**Maximum atomic spin moment and density of states near the Fermi level for a set of point defects in crystals that contain titanium**

The table lists maximum atomic spin moment and density of states near the Fermi level for 6 point defects in crystals that contain titanium, calculated with WC in SIESTA 5.4.2. Structures used here come from an earlier relaxation with PBEsol.

| crystal | crystal structure | defect | max. spin moment of an atom (μB) | DOS within 0.4 eV of the Fermi level (states/eV per atom) |
|---|---|---|---|---|
| TiAu4 | I4/m | 25% V | 2.199 | 0.6 |
| TiFe2Sn | Heusler | 12.5% Co | 0.008 | 0.5 |
| HfTi2WO8 | Pmm2 | V-doped, cell of 24 atoms | 1.478 | 0.4 |
| HfTiN | Cmmm | Fe-doped, cell of 24 atoms | 1.578 | 0.5 |
| Ti5In2CoN2 | I4/mmm | 5% Zr | 0.742 | 0.9 |
| TiVO4 | Cmmm | O vacancy (next to 2 Ti and 1 V), cell of 23 atoms | 1.353 | 0.5 |

In this table, density of states near the Fermi level and maximum atomic spin moment appear unrelated. TiAu4 with 25% V has the largest maximum atomic spin moment, at 2.199 μB. TiFe2Sn with 12.5% Co has the smallest, at 0.008 μB.